For 12 films that contain silicon, the ionisation energy and band gap were computed with PBEsol in GPAW. The table shows them. Structure relaxation was done earlier, with PBE.

```
crystal         crystal structure                    film  ionisation energy (eV)  band gap (eV)
HfSiC2(11-20)              P6_3mc                   6.6 Å                    3.74           0.89
ZrSiC2(010)                Pmc2_1                   6.2 Å                    3.87           0.21
Al4SiC2(11-20)                  –  7 Å, Si at the surface                    4.14           0.28
Si2SO3(100)                     –   8 Å, S at the surface                    4.18           0.70
TiSiC2(11-20)              P6_3mc                   8.1 Å                    4.27           0.57
SiGeSn2(11-20)                R3m         6.5 Å, H-capped                    4.73           1.09
SiPbC2(11-20)                 R3m                   3.4 Å                    4.80           0.57
CdSiAs2(110)                I-42d                   8.5 Å                    5.14           0.82
Si2SeO3(0001)                   –  7 Å, Se at the surface                    6.43           2.30
Si2N2O(010)                Cmc2_1                   8.3 Å                    6.58           2.96
TiSiO4(100)                  Cmmm                   6.3 Å                    7.80           2.96
SnSiO4(100)                  P2_1                   9.3 Å                    8.15           2.46
```

There is a tendency for the band gap to be larger in crystals whose ionisation energy is higher. An exception is TiSiC2(11-20): its ionisation energy is higher than that of HfSiC2(11-20) (4.27 eV against 3.74 eV), yet its band gap is smaller (0.57 eV against 0.89 eV). Of the crystals, 5 contain oxygen. Their mean ionisation energy is 6.63 eV, that of the others 4.38 eV. Of the crystals in the table, SnSiO4(100) has the highest ionisation energy, 8.15 eV, and HfSiC2(11-20) the lowest ionisation energy, 3.74 eV.